Crystals that contain oxygen and their calculated volume per atom and formation energy

For 14 crystals that contain oxygen, the volume per atom and formation energy were obtained from SevenNet-l3i5+D3(BJ) calculations carried out in SevenNet, and the results are compiled below. Mean atomic masses were obtained from the formulae rather than from the calculations.

```
crystal,volume per atom (Å³),mean atomic mass (u),formation energy (eV/atom)
CdSnO3 (R-3),13.321,55.82,-1.513
YInH6O6 (P-6),8.628,21.84,-1.562
MgZn7O8 (R3m),12.105,38.12,-1.601
GaBiO3 (R3c),12.160,65.34,-1.602
MgZnAlGa3O8 (R3m),10.331,32.42,-2.236
CuScO2 (R-3m),12.699,35.12,-2.382
TiSnO4 (Cmmm),11.476,38.43,-2.383
Ba2TiSnO6 (Pmm2),13.741,53.72,-2.754
Ba2YSbO6 (Fm-3m),15.226,58.13,-2.791
Ba2Sr3Ta2Nb2O15 (P3m1),13.966,55.22,-3.008
BaCaTi2O6 (Imm2),12.197,36.91,-3.167
LaMgScO4 (Aem2),12.684,38.88,-3.187
SrCaTi2O6 (P4/mmm),11.762,31.94,-3.203
Sr2ZrTiO6 (I4/m),13.047,41.03,-3.272
```

Crystals with a higher mean atomic mass tend to show a larger volume per atom as well. One counterexample is found in GaBiO3, whose mean atomic mass is higher than that of Ba2TiSnO6 (65.34 u against 53.72 u) while its volume per atom is smaller (12.160 Å³ against 13.741 Å³). The upper end of the volume per atom range is occupied by Ba2YSbO6 (15.226 Å³) and the lower end by YInH6O6 (8.628 Å³). For the 4 crystals that contain barium, the volume per atom averages 13.782 Å³, against 11.821 Å³ for all other entries.

Calculations of this kind do not indicate whether all of the listed crystals can be prepared, and some have been proposed only in theory.